### Surface energy and mean nearest-neighbour distance of films with (0001) faces

This table covers 10 films with (0001) faces. Their surface energy and mean nearest-neighbour distance were calculated with PET-OMAD-S using UPET.

| crystal | crystal structure | film | surface energy (J/m²) | mean nearest-neighbour distance (Å) |
|---|---|---|---|---|
| Ag(0001) | P6_3/mmc | 11.7 Å | 1.0 | 2.86 |
| Al3In(0001) | P6_3/mmc | 10.3 Å | 0.7 | 2.90 |
| CaMg2Sb2(0001) | P-3m1 | 7.5 Å | 0.6 | 2.85 |
| Pt2Si3(0001) | P6_3/mmc | 12.0 Å | 1.3 | 2.42 |
| In2Se3(0001) | R-3c | 6.3 Å | 0.2 | 2.58 |
| GaInO3(0001) | R-3 | 18.8 Å | 1.2 | 1.99 |
| Pd(0001) | hcp | 9.1 Å | 1.5 | 2.72 |
| TaSiGe(0001) | P3_212 | 4.4 Å | 1.9 | 2.54 |
| SnO2(0001) | P3_121 | 8.3 Å | 0.5 | 1.95 |
| ScHf3(0001) | P6_3/mmc | 7.6 Å | 1.6 | 3.03 |

Sorting the table by mean nearest-neighbour distance does not bring the surface energies into any clear order. A mean surface energy of 0.7 J/m² holds for the 3 crystals that contain indium. For the remaining crystals it is 1.2 J/m².